# Point defects in crystals that contain silicon: maximum atomic spin moment and substitution energy

For 14 point defects in crystals that contain silicon, the maximum atomic spin moment and substitution energy given below were calculated with HSE06, using VASP.

```
crystal	crystal structure	defect	max. spin moment of an atom (μB)	substitution energy (eV)
SiC	zinc blende	V-doped, cell of 54 atoms	1.009	2.01
MgSiO3	C2/c	Bi-doped, cell of 40 atoms	0.228	8.16
In2Si2O7	C2/m	Ga-doped, cell of 44 atoms	0.416	6.16
SiN2	Pa-3	As-doped, cell of 24 atoms	0.220	6.38
ZrSiO4	I4_1/a	As-doped, cell of 24 atoms	0.358	9.36
MgSiN2	Pna2_1	Ge-doped, cell of 32 atoms	0.327	7.13
BaSi2	P4_332	Al-doped, cell of 48 atoms	0.101	0.31
MgCu2SiSe4	Pmn2_1	Sb-doped, cell of 32 atoms	0.136	1.92
Ni2SiO4	spinel	Cu-doped, cell of 28 atoms	1.715	2.12
CdSiP2	I-42d	Mn-doped, cell of 40 atoms	4.408	-0.53
ScSiSe3	–	Tl-doped, sheet, cell of 40 atoms	0.139	2.24
Si2SnN4	Cc	C-doped, cell of 28 atoms	0.396	2.88
SiO2	P6_322	Br-doped, cell of 36 atoms	0.188	5.96
Si3N4	P6_3/m	Ir-doped, cell of 42 atoms	0.585	7.80
```

The largest and smallest values of the maximum atomic spin moment are those of Mn-doped CdSiP2 (4.408 μB) and Al-doped BaSi2 (0.101 μB). In this table the substitution energy and the maximum atomic spin moment show no clear relation.

The pure elements serve as the reference for exchanged atoms in the defect energies, all defects being neutral.